**Mean nearest-neighbour distance and surface energy of films with (11-20) faces**

Calculated values, MEAM in LAMMPS 22 Jul 2025: mean nearest-neighbour distance and surface energy for 13 films with (11-20) faces, one row per crystal.

| crystal | crystal structure | film | mean nearest-neighbour distance (Å) | surface energy (J/m²) |
|---|---|---|---|---|
| Y(11-20) | hcp | 9.0 Å | 3.5200 | 1.62 |
| Zr(11-20) | hcp | 9.7 Å | 3.0444 | 2.38 |
| Li5Mg(11-20) | P-6m2 | 7.7 Å | 2.9527 | 0.48 |
| Ir(11-20) | hcp | 6.9 Å | 2.7076 | 2.97 |
| FePd(11-20) | R-3m | 9.5 Å | 2.5896 | 2.02 |
| CoPt(11-20) | WC type | 8.0 Å | 2.5694 | 2.31 |
| CuPt(11-20) | R-3m | 4.1 Å | 2.5064 | 1.86 |
| CoCu3(11-20) | R-3m | 7.5 Å | 2.4575 | 1.54 |
| Co2Pd(11-20) | CdI2 type | 5.3 Å | 2.4287 | 2.07 |
| FeCo(11-20) | WC type | 6.2 Å | 2.4168 | 2.31 |
| Fe3Co2Ni(11-20) | P-3m1 | 4.0 Å | 2.4108 | 2.13 |
| Al2Co(11-20) | CdI2 type | 6.9 Å | 2.3833 | 1.53 |
| AlN(11-20) | wurtzite | 9.3 Å | 1.8768 | 1.78 |

I get the smallest mean nearest-neighbour distance for AlN(11-20) (1.8768 Å) and the largest mean nearest-neighbour distance for Y(11-20) (3.5200 Å). There is no clear trend linking the mean nearest-neighbour distance to the surface energy across these rows.